Table of density and mean nearest-neighbour distance for crystals of space group Pnnm

Values of density and mean nearest-neighbour distance are given for 6 crystals of space group Pnnm. All were calculated with SevenNet-l3i5+D3(BJ) in SevenNet 0.13.0.

| crystal | density (g/cm³) | mean nearest-neighbour distance (Å) |
|---|---|---|
| OsSe2 | 10.55 | 2.4432 |
| RuAs2 | 8.31 | 2.4489 |
| RuSe2 | 7.91 | 2.4386 |
| FeSe2 | 7.34 | 2.3388 |
| GaTeCl | 4.44 | 2.3561 |
| Ga2SiO5 | 4.33 | 1.7399 |

- Where the mean nearest-neighbour distance is larger, the density is mostly higher as well.
- The tendency does not hold in every case. Compare RuAs2 and OsSe2: the former has the larger mean nearest-neighbour distance (2.4489 Å against 2.4432 Å), but its density is lower (8.31 g/cm³ against 10.55 g/cm³).
- The mean nearest-neighbour distance is largest for RuAs2 (2.4489 Å) and smallest for Ga2SiO5 (1.7399 Å).